## Results for crystals of four elements: minimum direct gap, mean nearest-neighbour distance and density

This memo collects calculated minimum direct gap, mean nearest-neighbour distance and density for 14 crystals of four elements. The calculations were run with r2SCAN+rVV10 in the unnamed code. No calculation was needed for the mean atomic mass, since it follows from the formula.

```
crystal            mean atomic mass (u)  minimum direct gap (eV)  mean nearest-neighbour distance (Å)  density (g/cm³)
Ga2Bi2Te3S3 (Pm)                 103.64                    0.474                               2.6494              6.4
Ge3SnTe2Se2 (Pm)                  93.72                    0.895                               2.6746              5.8
Al4SbAsP2 (R3m)                   45.82                    1.150                               2.4184              3.3
Rb4Ni3Pd3S8 (C2)                  60.76                    1.226                               2.5068              4.4
KY2CuS4 (Cmcm)                    51.09                    1.242                               2.5706              3.8
KPb2BiO6 (I-42m)                  75.85                    1.279                               2.2436              8.7
ZrHf2Se5S (P3m1)                  97.24                    1.404                               2.6484              6.5
KGe2BiO6 (I-42m)                  48.93                    1.764                               2.0234              7.5
Ca2TaBiO6 (Pmm2)                  56.61                    2.318                               2.0462              5.8
KLaSn2O6 (P4/mmm)                 51.14                    2.956                               2.1772              6.4
ScAlBN3 (P3m1)                    20.79                    3.137                               1.7600              3.4
HfTiPb2O6 (P4mm)                  73.68                    3.273                               2.0409              9.1
ZrTiZn2O6 (R3)                    36.58                    3.639                               1.9531              5.6
Ca2TiSnO6 (Fm-3m)                 34.27                    3.677                               2.1009              4.7
```

Of the crystals in the table, Ca2TiSnO6 has the largest minimum direct gap, at 3.677 eV, and Ga2Bi2Te3S3 has the smallest, at 0.474 eV. In most cases, a larger minimum direct gap goes together with a smaller mean nearest-neighbour distance. One exception: ZrHf2Se5S has a larger minimum direct gap than Al4SbAsP2 (1.404 eV against 1.150 eV), while the mean nearest-neighbour distance of ZrHf2Se5S is larger (2.6484 Å against 2.4184 Å). Averaged over the 3 crystals that contain titanium, the minimum direct gap is 3.530 eV, compared with 1.622 eV for the rest.